## Computed density and volume per atom of crystals of space group P2_1/m that contain oxygen

For 9 crystals of space group P2_1/m that contain oxygen, the table gives the density and volume per atom. The values come from calculations with PET-OMat-S, carried out in UPET. The mean atomic mass in the table comes from the chemical formula, not from the calculations.

```
crystal	mean atomic mass (u)	density (g/cm³)	volume per atom (Å³)
K2HBrO	35	2.4	24.076
PbSeO3	67	6.6	16.827
LaAsO3	52	6.0	14.482
Y2Si2O7	31	4.0	13.203
HfSnO4	60	8.4	11.970
Y2TiCuO6	39	5.5	11.667
NaHO	13	2.0	11.255
CaAl2O4	23	3.5	10.652
MgMnO2	28	4.4	10.586
```

The mean atomic mass and the volume per atom mostly rise together in this table. HfSnO4 and K2HBrO form an exception. The mean atomic mass of HfSnO4 (60 u) is higher than that of K2HBrO (35 u). Even so, the volume per atom of HfSnO4 (11.970 Å³) is smaller than that of K2HBrO (24.076 Å³). Of all crystals in the table, K2HBrO has the largest volume per atom, at 24.076 Å³. The smallest volume per atom belongs to MgMnO2, at 10.586 Å³.